Below are the Debye temperature and mean nearest-neighbour distance of 13 crystals that contain bismuth, as calculated using PET-OMat-S in UPET 0.3.1.

| crystal | structure | elastic Debye temperature (K) | mean nearest-neighbour distance (Å) |
|---|---|---|---|
| LaAl2BiO6 | R3 | 530.01 | 2.02 |
| TiBiO3 | cubic perovskite | 385.19 | 2.15 |
| NbAg2BiO6 | R-3 | 376.46 | 2.10 |
| Al8BiAs7 | Pmm2 | 346.15 | 2.50 |
| Cr2TlBiO6 | Pmm2 | 302.75 | 1.99 |
| Hf3Ru3BiAsP | P-6 | 287.92 | 2.57 |
| Nb6BiSb | Pm-3 | 267.14 | 2.73 |
| GaNiIrBi | Pmn2_1 | 234.29 | 2.55 |
| Mn2AlBi | Pmn2_1 | 220.60 | 2.61 |
| La4BiSb3 | Pm-3m | 196.30 | 3.29 |
| BaSrLi2Bi2 | P-3m1 | 189.35 | 3.13 |
| Bi2Sb2Te3Se3 | Cm | 122.70 | 2.94 |
| InBi | NiAs type | 90.64 | 3.18 |

LaAl2BiO6 shows the highest Debye temperature in the table, at 530.01 K, whilst InBi shows the lowest, at 90.64 K. The data suggest that the Debye temperature is generally lower for crystals with a larger mean nearest-neighbour distance. Compare TiBiO3 with Cr2TlBiO6: mean nearest-neighbour distance 2.15 Å against 1.99 Å, Debye temperature 385.19 K against 302.75 K. Here the larger mean nearest-neighbour distance comes with a higher Debye temperature, contrary to the tendency. The 4 crystals that contain oxygen have a mean Debye temperature of 398.60 K, against 217.23 K for the remainder. LaAl2BiO6 and Cr2TlBiO6 have nearly the same mean nearest-neighbour distance (2.02 Å and 1.99 Å) but clearly different Debye temperatures (530.01 K and 302.75 K).